The table below gives the maximum zone-centre phonon frequency without LO shift and lattice parameter c of 12 crystals of space group P-31m that contain oxygen, as calculated with PET-OMat-S in UPET 0.3.1.

```json
[
  {"crystal": "SrNi2O6", "max. phonon at Γ, no LO shift (cm⁻¹)": 592.8, "c (Å)": 5.5037},
  {"crystal": "SrAs2O6", "max. phonon at Γ, no LO shift (cm⁻¹)": 708.6, "c (Å)": 5.4981},
  {"crystal": "SrSb2O6", "max. phonon at Γ, no LO shift (cm⁻¹)": 631.8, "c (Å)": 5.4634},
  {"crystal": "SrPt2O6", "max. phonon at Γ, no LO shift (cm⁻¹)": 614.4, "c (Å)": 5.4022},
  {"crystal": "HgAs2O6", "max. phonon at Γ, no LO shift (cm⁻¹)": 690.5, "c (Å)": 5.1069},
  {"crystal": "CaCo2O6", "max. phonon at Γ, no LO shift (cm⁻¹)": 624.5, "c (Å)": 5.0638},
  {"crystal": "CaIr2O6", "max. phonon at Γ, no LO shift (cm⁻¹)": 618.0, "c (Å)": 4.9390},
  {"crystal": "CaRh2O6", "max. phonon at Γ, no LO shift (cm⁻¹)": 588.9, "c (Å)": 4.9357},
  {"crystal": "CdBi2O6", "max. phonon at Γ, no LO shift (cm⁻¹)": 533.6, "c (Å)": 4.9120},
  {"crystal": "PtAs2O6", "max. phonon at Γ, no LO shift (cm⁻¹)": 608.1, "c (Å)": 4.7593},
  {"crystal": "CrP2O6", "max. phonon at Γ, no LO shift (cm⁻¹)": 838.5, "c (Å)": 4.7383},
  {"crystal": "La2MoO6", "max. phonon at Γ, no LO shift (cm⁻¹)": 715.9, "c (Å)": 4.5889}
]
```

The values of maximum zone-centre phonon frequency without LO shift lie between 533.6 cm⁻¹, found for CdBi2O6, and 838.5 cm⁻¹, found for CrP2O6. The lattice parameter c and the maximum zone-centre phonon frequency without LO shift do not appear to be related in any systematic way here. Down one group of the periodic table, with all other elements unchanged, the maximum zone-centre phonon frequency without LO shift does not change in a single direction: CaCo2O6 624.5 cm⁻¹, CaRh2O6 588.9 cm⁻¹, CaIr2O6 618.0 cm⁻¹.